Computed volume per atom, degree of spin polarisation near the Fermi level and net spin moment per atom for crystals that contain nickel

We consider 9 crystals that contain nickel. Their volume per atom, degree of spin polarisation near the Fermi level and net spin moment per atom were calculated at the revTPSS level with VASP and are listed in the table.

```
crystal             volume per atom (Å³)  degree of spin polarisation (%)  net moment per atom (μB)
Co2NiCu4Pt (P4mm)                   11.5                               51                     0.501
NiRh (R-3m)                         12.2                               24                     0.587
MnNi3 (Cu3Au type)                  10.8                                5                     1.232
FeNi (R-3m)                         10.9                               61                     1.628
Fe3NiN (Pm-3m)                      10.5                               65                     1.620
MnFeNiPd (P4mm)                     12.6                               53                     1.916
Ni3Pt (Cu3Au type)                  11.7                               69                     0.638
CoNiRu (Cm)                         11.6                               15                     0.664
NiO (rock salt)                      9.2                               39                     0.990
```

Among these crystals, MnFeNiPd has the largest volume per atom, 12.6 Å³, and NiO the smallest, 9.2 Å³. The net spin moment per atom does not follow the volume per atom in any evident way here.